For 8 crystals of space group I422, the volumes per atom below were calculated with PBE using VASP. Unlike the other columns, the mean atomic mass comes from the formula alone.

```json
[
  {"crystal": "Ta4CoNi", "mean atomic mass (u)": 140, "volume per atom (Å³)": 15.6},
  {"crystal": "YIn3Te4", "mean atomic mass (u)": 118, "volume per atom (Å³)": 29.7},
  {"crystal": "YGa3Te4", "mean atomic mass (u)": 101, "volume per atom (Å³)": 27.1},
  {"crystal": "Ti2V8MnBi5", "mean atomic mass (u)": 100, "volume per atom (Å³)": 18.2},
  {"crystal": "In4NiCu", "mean atomic mass (u)": 97, "volume per atom (Å³)": 19.6},
  {"crystal": "YAl3Te4", "mean atomic mass (u)": 85, "volume per atom (Å³)": 26.8},
  {"crystal": "V2Se8I", "mean atomic mass (u)": 78, "volume per atom (Å³)": 27.2},
  {"crystal": "LiCr2InF8", "mean atomic mass (u)": 31, "volume per atom (Å³)": 12.2}
]
```

The volume per atom is largest for YIn3Te4 and smallest for LiCr2InF8, at 29.7 Å³ and 12.2 Å³. In this table, the volume per atom does not follow the mean atomic mass in any clear way. The 3 crystals that contain tellurium have a mean volume per atom of 27.9 Å³, the others one of 18.6 Å³. The mean atomic mass of YGa3Te4 (101 u) nearly matches that of Ti2V8MnBi5 (100 u), while the volume per atom differs clearly, 27.1 Å³ against 18.2 Å³.